For this exercise we calculated the distance to the site's neighbours and change in volume per atom of 7 point defects in crystals that contain palladium with PBE, using SIESTA 5.4.2, and collected the results in the table.

```json
[
  {"crystal": "PdPtS2", "crystal structure": "Pmmm", "defect": "8.33% P", "mean distance to neighbours (Å)": 2.3066, "change in volume (%)": 0.0},
  {"crystal": "CuPdP", "crystal structure": "P-62m", "defect": "11.1% S", "mean distance to neighbours (Å)": 2.5504, "change in volume (%)": 0.7},
  {"crystal": "PdRuSi2", "crystal structure": "Pmn2_1", "defect": "12.5% Zn", "mean distance to neighbours (Å)": 2.5936, "change in volume (%)": 0.8},
  {"crystal": "Li4Ga2PdPt", "crystal structure": "R3m", "defect": "Ge-doped, cell of 32 atoms", "mean distance to neighbours (Å)": 2.6180, "change in volume (%)": -0.1},
  {"crystal": "PdPt3Si4", "crystal structure": "Pm", "defect": "8.33% Ni, +1% biaxial strain in the (010) plane", "mean distance to neighbours (Å)": 2.6192, "change in volume (%)": -1.0},
  {"crystal": "CoNiPd2", "crystal structure": "P4/mmm", "defect": "25% Cu", "mean distance to neighbours (Å)": 2.6840, "change in volume (%)": 0.3},
  {"crystal": "SrPd2", "crystal structure": "cubic Laves", "defect": "25% Ba", "mean distance to neighbours (Å)": 3.3534, "change in volume (%)": 1.8}
]
```

In this table the distance to the site's neighbours and the change in volume per atom show no clear relation to each other. Among the crystals that contain platinum, 3 in number, the distance to the site's neighbours averages 2.5146 Å. The other crystals average 2.7954 Å. Although PdRuSi2 with 12.5% Zn and PdPt3Si4 with 8.33% Ni agree closely in distance to the site's neighbours (2.5936 Å and 2.6192 Å), the change in volume per atom of PdRuSi2 with 12.5% Zn is 0.8 % and that of PdPt3Si4 with 8.33% Ni is −1.0 %. No crystal in the table exceeds SrPd2 with 25% Ba in distance to the site's neighbours (3.3534 Å), and none falls below PdPtS2 with 8.33% P (2.3066 Å).